This table covers 8 films with (110) faces. For each crystal it gives density of states near the Fermi level and work function, as calculated with rSCAN in GPAW 26.7.0. The crystal structures had been relaxed beforehand with PBE.

| crystal | crystal structure | film | DOS within 0.2 eV of the Fermi level (states/eV per atom) | work function (eV) |
|---|---|---|---|---|
| LiAg(110) | CsCl type | 9.0 Å | 0.31 | 3.6 |
| NbC(110) | zinc blende | 8.6 Å | 0.34 | 4.1 |
| HfTaNbC3(110) | I4mm | 4.5 Å | 0.37 | 3.3 |
| ZrNbCN(110) | P4/mmm | 4.6 Å | 0.40 | 2.8 |
| NbW2Si6(110) | C2/m | 8.6 Å | 0.41 | 4.8 |
| Al2Pt(110) | antifluorite | 16.8 Å | 0.43 | 4.6 |
| WMoSi4(110) | Cmme | 3.9 Å | 0.56 | 5.0 |
| Ta(110) | bcc | 11.7 Å | 1.27 | 4.9 |

Of the crystals in the table, WMoSi4(110) has the largest work function, at 5.0 eV. The smallest work function belongs to ZrNbCN(110), at 2.8 eV. In most pairs of crystals, the one with the larger work function also has the higher density of states near the Fermi level. The tendency fails for LiAg(110) and ZrNbCN(110). The work function is 3.6 eV for LiAg(110) and 2.8 eV for ZrNbCN(110). The density of states near the Fermi level is 0.31 states/eV per atom for LiAg(110) and 0.40 states/eV per atom for ZrNbCN(110), so that of LiAg(110) is lower. The mean work function is 3.4 eV for crystals that contain carbon. There are 3 of them. The remaining crystals average 4.6 eV.